**Maximum shift of a host atom and outward shift of the neighbours across gallium vacancies in crystals that contain arsenic**

For each of 6 gallium vacancies in crystals that contain arsenic, we calculated the maximum shift of a host atom and outward shift of the neighbours with r2SCAN, using GPAW.

\begin{tabular}{lrrrr}
\hline
crystal & crystal structure & defect & max. shift of a host atom (Å) & mean outward shift of neighbours (Å) \\
\hline
AlGa5As6 & Pm & Ga vacancy (site 1 of 5), cell of 23 atoms & 0.2 & -0.12 \\
GaAs & zinc blende & Ga vacancy, cell of 31 atoms & 0.1 & -0.15 \\
AlGa2As3 & P3m1 & Ga vacancy (site 1 of 4), cell of 35 atoms & 0.2 & -0.18 \\
Al2GaBAs4 & Pm & Ga vacancy, cell of 31 atoms & 0.3 & -0.20 \\
GaAlAs2 & P3m1 & Ga vacancy (site 1 of 3), cell of 35 atoms & 0.2 & -0.20 \\
Al3GaSbAs3 & R3m & Ga vacancy, cell of 31 atoms & 0.6 & -0.21 \\
\hline
\end{tabular}

The Ga vacancy in Al3GaSbAs3 has the largest maximum shift of a host atom in the set, at 0.6 Å, while the smallest maximum shift of a host atom belongs to the Ga vacancy in GaAs, at 0.1 Å. In this set, a larger outward shift of the neighbours generally comes with a smaller maximum shift of a host atom, although the relation is not strict. The rule does not hold for every pair. Although the Ga vacancy in AlGa5As6 has the larger outward shift of the neighbours (-0.12 Å, compared with -0.15 Å for the Ga vacancy in GaAs), its maximum shift of a host atom of 0.2 Å is larger than the 0.1 Å of the Ga vacancy in GaAs.